Calculated Young's modulus and bulk modulus are given for 14 crystals of three elements. The calculations were done with MACE-MPA-0 in MACE.

| crystal | Young's modulus (GPa) | bulk modulus (GPa) |
|---|---|---|
| Zn2CoTe3 (Imm2) | 51 | 43 |
| SrSi2Ge2 (P-3m1) | 38 | 46 |
| Ta3Nb3Si4 (Amm2) | 323 | 233 |
| V4CN3 (Cmmm) | 277 | 294 |
| CoNiRu (P2_1/m) | 284 | 214 |
| AlFe2Co3 (P-3m1) | 272 | 208 |
| Mn12Si3Ge (Pm-3m) | 203 | 148 |
| Zr5HfN6 (C2/m) | 329 | 254 |
| MnCo2Si (Heusler) | 267 | 194 |
| Hg7Se5S2 (R3m) | 36 | 41 |
| Y3Zn2Pd (P4/mmm) | 82 | 64 |
| V3Cd8Pd (P4/mmm) | 68 | 70 |
| LiFePt2 (P4/mmm) | 166 | 160 |
| MnCrTe2 (R3m) | 27 | 37 |

At the top of the range in Young's modulus stands Zr5HfN6, with 329 GPa. At the bottom stands MnCrTe2, with 27 GPa. On the whole, the Young's modulus is higher in crystals whose bulk modulus is higher. The trend is not without exceptions. One exception is V4CN3 compared with Ta3Nb3Si4: V4CN3 has the higher bulk modulus of the two (294 GPa against 233 GPa), yet its Young's modulus is lower (277 GPa against 323 GPa).